# Density and volume per atom for a set of crystals that contain palladium

For 10 crystals that contain palladium, the density and volume per atom given here were calculated with PBE, using VASP 6.6.1. The column giving the mean atomic mass follows from the formula and therefore carries no computational uncertainty.

```
crystal    structure  density (g/cm³)  mean atomic mass (u)  volume per atom (Å³)
PdPt            R-3m             16.3                150.75                  15.4
AuPd3     Cu3Au type             13.4                129.06                  16.0
PdPt2Se3      P6/mmm              9.3                122.25                  21.8
PdPt3Se8         P-1              7.6                110.29                  24.0
Pd3PtSi       P6/mmm              8.7                108.48                  20.7
TlPdN       P6_3/mmc             10.5                108.27                  17.1
Zr2Pd2Se        Pmmm              5.3                 94.85                  29.6
PdSn2Se5      P6/mmm              3.3                 92.34                  47.0
KPd             Cmcm              3.7                 72.76                  32.7
NaPd          P6/mmm              5.7                 64.70                  19.0
```

A tendency can be seen for the volume per atom to be smaller in those crystals whose density is higher. PdPt2Se3 and NaPd illustrate that the relation is not strict: PdPt2Se3 has the higher density of the two (9.3 g/cm³ against 5.7 g/cm³), yet the larger volume per atom (21.8 Å³ against 19.0 Å³). The density of PdPt2Se3 exceeds that of NaPd even though its volume per atom is larger. This follows from the mean atomic mass, which is 122.25 u for PdPt2Se3 and 64.70 u for NaPd. Among the crystals listed, PdSn2Se5 has the largest volume per atom, at 47.0 Å³, and PdPt the smallest, at 15.4 Å³.